## Results for crystals of space group P-4m2 that contain chlorine: band gap, mean nearest-neighbour distance and density

This memo collects calculated band gap, mean nearest-neighbour distance and density for 6 crystals of space group P-4m2 that contain chlorine. The calculations were run with PBEsol in Quantum ESPRESSO.

```
crystal,band gap (eV),mean nearest-neighbour distance (Å),density (g/cm³)
Ni2NCl,0.0,1.96,5.60
Pt2NCl,0.0,2.12,12.19
Cu2BrCl,0.5,2.32,5.00
Cu2ICl,0.7,2.38,5.44
Ca6As2Br3Cl3,1.6,2.85,3.18
Ca6As2I2Br3Cl,1.4,2.93,3.66
```

The density and the band gap mostly move in opposite directions. A crystal with a higher density usually has a smaller band gap. Comparing Cu2ICl with Cu2BrCl shows an exception. The density of Cu2ICl is higher (5.44 g/cm³ against 5.00 g/cm³), while its band gap is larger (0.7 eV against 0.5 eV). The mean band gap is 1.2 eV for the 3 crystals that contain bromine, and 0.2 eV for all the others.